**Crystals of the CsCl type: density of states near the Fermi level and Fermi velocity**

The density of states near the Fermi level and Fermi velocity given here for 14 crystals of the CsCl type are computed values. They come from r2SCAN calculations carried out with GPAW 26.7.0. The geometries used here come from an earlier relaxation with PBE.

```
crystal  DOS within 0.2 eV of the Fermi level (states/eV per atom)  mean Fermi velocity (×10⁵ m/s)
FeNi                                                         1.298                             3.2
InIr                                                         0.567                             3.2
FePd                                                         1.106                             3.5
TiNi                                                         1.276                             3.5
NiPt                                                         1.477                             3.6
FePt                                                         1.122                             3.7
TiPt                                                         1.345                             4.0
ZnNi                                                         0.594                             4.7
ScAg                                                         0.734                             5.2
TaW                                                          0.725                             6.8
MgRh                                                         0.517                             7.1
NbMo                                                         0.561                             8.7
AlSn                                                         0.492                            14.1
BSb                                                          0.455                            14.3
```

Density of states near the Fermi level and Fermi velocity tend to move in opposite directions. Where the density of states near the Fermi level is higher, the Fermi velocity is usually lower. An example against the trend is TiPt. Its density of states near the Fermi level of 1.345 states/eV per atom exceeds the 0.567 states/eV per atom of InIr. Its Fermi velocity of 4.0 ×10⁵ m/s is nonetheless higher than that of InIr, which is 3.2 ×10⁵ m/s. In density of states near the Fermi level, InIr and NbMo are almost the same, with 0.567 states/eV per atom and 0.561 states/eV per atom. In Fermi velocity, they differ markedly, with 3.2 ×10⁵ m/s and 8.7 ×10⁵ m/s. Of all crystals listed, NiPt has the highest density of states near the Fermi level (1.477 states/eV per atom). BSb has the lowest density of states near the Fermi level (0.455 states/eV per atom). Of the crystals listed, 3 contain platinum. These have a mean density of states near the Fermi level of 1.315 states/eV per atom, compared with 0.757 states/eV per atom for the remainder.